**Table of surface energy, density of states near the Fermi level and work function for films with (110) faces**

The table lists surface energy, density of states near the Fermi level and work function for 8 films with (110) faces, calculated at the PBE level with VASP.

| crystal | crystal structure | film | surface energy (J/m²) | DOS within 0.2 eV of the Fermi level (states/eV per atom) | work function (eV) |
|---|---|---|---|---|---|
| Pt(110) | fcc | 5.6 Å | 1.882 | 1.978 | 5.5 |
| MnCoPd2(110) | Pmmm | 8.9 Å | 1.445 | 0.995 | 4.7 |
| MoN(110) | I4/mmm | 4.0 Å | 1.382 | 0.437 | 3.6 |
| TiNbGe4(110) | F222 | 6.6 Å | 1.282 | 0.571 | 4.3 |
| LuH2(110) | fluorite | 14.2 Å | 1.234 | 0.223 | 2.0 |
| Al2Cu(110) | Immm | 6.8 Å | 0.709 | 0.386 | 4.1 |
| Sn(110) | I4_1/amd | 10.5 Å | 0.469 | 0.551 | 4.2 |
| In(110) | I4/mmm | 9.7 Å | 0.326 | 0.510 | 3.9 |

As a rule, though not strictly, densities of states near the Fermi level and work functions rise together in this table. MoN(110) and Al2Cu(110) go against this tendency: MoN(110) has the higher density of states near the Fermi level (0.437 states/eV per atom against 0.386 states/eV per atom), yet its work function is smaller (3.6 eV against 4.1 eV). Among these crystals, the largest work function belongs to Pt(110) and the smallest work function to LuH2(110).